## Calculated density, volume per atom and density of states near the Fermi level for crystals that contain hafnium

The following table covers 12 crystals that contain hafnium and gives their density, volume per atom and density of states near the Fermi level as calculated with r2SCAN in VASP 6.6.1.

| crystal | structure | density (g/cm³) | volume per atom (Å³) | DOS within 0.2 eV of the Fermi level (states/eV per atom) |
|---|---|---|---|---|
| HfRhSn | P-62m | 11.75 | 18.85 | 0.47 |
| Hf2Nb3N5 | R-3m | 10.61 | 11.05 | 0.39 |
| Hf2P | P-62m | 12.13 | 17.70 | 0.60 |
| HfSi4Ge4C | R3m | 5.05 | 19.52 | 0.43 |
| Hf5Te4 | I4/m | 10.74 | 24.11 | 0.52 |
| Hf3Ge2 | P4/mbm | 12.12 | 18.66 | 0.59 |
| ZrHfTiS6 | P3m1 | 5.10 | 18.46 | 0.28 |
| HfTa2NbC4 | Cm | 12.35 | 11.45 | 0.29 |
| Hf2V2Si3Ge | Pm | 8.31 | 15.38 | 0.49 |
| HfMoC2 | R-3m | 11.00 | 11.26 | 0.30 |
| HfNb2V2N5 | R3m | 8.83 | 10.08 | 0.59 |
| HfVC | P3m1 | 9.90 | 13.50 | 0.57 |

Across the table, the density of states near the Fermi level and the volume per atom vary without a clear connection. Similar densities of states near the Fermi level, 0.60 states/eV per atom for Hf2P and 0.59 states/eV per atom for HfNb2V2N5, go with distinct volumes per atom, 17.70 Å³ and 10.08 Å³. For the 3 crystals that contain niobium, the volume per atom averages 10.86 Å³. The rest average 17.49 Å³.